Here are gap between filled and empty levels and defect formation energy for 19 sulfur vacancies in crystals that contain sulfur. The calculations used r2SCAN+rVV10 and were carried out in the unnamed plane-wave code.

| crystal | crystal structure | defect | gap between filled and empty levels (eV) | defect formation energy (eV) |
|---|---|---|---|---|
| BaS2 | C2/c | S vacancy, cell of 23 atoms | 1.84 | 1.103 |
| SiSnS4 | P-4m2 | S vacancy (next to 2 Sn), cell of 23 atoms | 0.12 | 1.145 |
| SnS2 | CdI2 type | S vacancy, +1.6% biaxial strain in the (0001) plane, cell of 26 atoms | 0.81 | 1.355 |
| ZrSnS4 | P2/m | S vacancy (next to 2 Sn and 1 Zr), cell of 23 atoms | 0.68 | 1.740 |
| MoS2 | P6_3/mmc | S vacancy, +0.75% biaxial strain in the (0001) plane, cell of 23 atoms | 0.28 | 1.766 |
| CdHgS2 | R3m | S vacancy (next to 1 Cd and 3 Hg), cell of 27 atoms | 1.34 | 1.823 |
| SnPbTeS | R3m | S vacancy, cell of 27 atoms | 0.22 | 2.380 |
| PbSnS2 | Amm2 | S vacancy (5-fold site), cell of 23 atoms | 0.33 | 2.471 |
| PbS | rock salt | S vacancy, cell of 31 atoms | 0.00 | 2.581 |
| GeSnSeS | Pm | S vacancy (next to 1 Ge and 2 Sn), cell of 31 atoms | 0.55 | 2.604 |
| Pb7TeSeS5 | R3m | S vacancy (site 3 of 5), cell of 41 atoms | 0.48 | 2.630 |
| Cd4PbS5 | C2/m | S vacancy (next to 4 Cd and 2 Pb), cell of 29 atoms | 0.41 | 3.057 |
| MoTeS | Cm | S vacancy (site 2 of 3), cell of 26 atoms | 0.47 | 3.265 |
| ZnCdSeS | Pmm2 | S vacancy, +0.75% biaxial strain in the (100) plane, cell of 31 atoms | 1.93 | 3.295 |
| Mo2TeS3 | P3m1 | S vacancy (site 2 of 3), cell of 23 atoms | 0.00 | 3.616 |
| W2Se3S | P3m1 | S vacancy, cell of 23 atoms | 0.50 | 3.881 |
| Zn2SeS | P3m1 | S vacancy (site 1 of 2), cell of 31 atoms | 1.86 | 4.282 |
| Zn4SeS3 | P3m1 | S vacancy (site 2 of 3), cell of 31 atoms | 1.57 | 4.288 |
| Y2CS | R-3m | S vacancy, cell of 27 atoms | 0.02 | 5.176 |

The defect formation energy ranges from 1.103 eV for the S vacancy in BaS2 to 5.176 eV for the S vacancy in Y2CS. The defect formation energy does not follow the gap between filled and empty levels in any clear way here. The mean defect formation energy is 3.955 eV for the 3 crystals that contain zinc. For the remaining crystals it is 2.537 eV. The S vacancy in BaS2 and the S vacancy in Zn2SeS are close in gap between filled and empty levels (1.84 eV and 1.86 eV). They are far apart in defect formation energy (1.103 eV and 4.282 eV). The defects here are neutral. Atoms are exchanged with the pure elements in computing their energies.